The table below collects the band gaps for 12 crystals that contain phosphorus, computed with revPBE+D3(BJ) in Quantum ESPRESSO. These calculations start from structures relaxed earlier with another method, namely PBEsol. The mean atomic mass column isn't a calculated result, since it simply follows from the formula.

| crystal | structure | mean atomic mass (u) | band gap (eV) |
|---|---|---|---|
| Au6AsPS6 | R3 | 105.7 | 1.49 |
| In2SbP | R3m | 95.6 | 0.00 |
| In4SbAs2P | P3m1 | 95.2 | 0.00 |
| Al5In3Sb4As2P2 | Cm | 73.6 | 0.55 |
| Ga2SbP | R3m | 73.0 | 0.00 |
| Ga5As3P2 | R3m | 63.5 | 0.98 |
| Ga6AsP5 | P3m1 | 54.0 | 1.40 |
| Al2SbP | R3m | 51.7 | 0.50 |
| Al8SbAsP6 | R3m | 37.4 | 0.00 |
| Al4AsP3 | R3m | 34.5 | 1.41 |
| BaLi2MgAsPO8 | P3 | 29.2 | 4.61 |
| Al5GaP3N3 | P3m1 | 28.3 | 0.00 |

Knowing the mean atomic mass of one of these crystals wouldn't let us guess its band gap with any confidence. Split the table into the 6 crystals that contain antimony and the others, and the mean band gap is 0.18 eV for the first group and 1.65 eV for the second.

These are calculations, so they do not show whether every crystal here can be made. A few exist only on paper.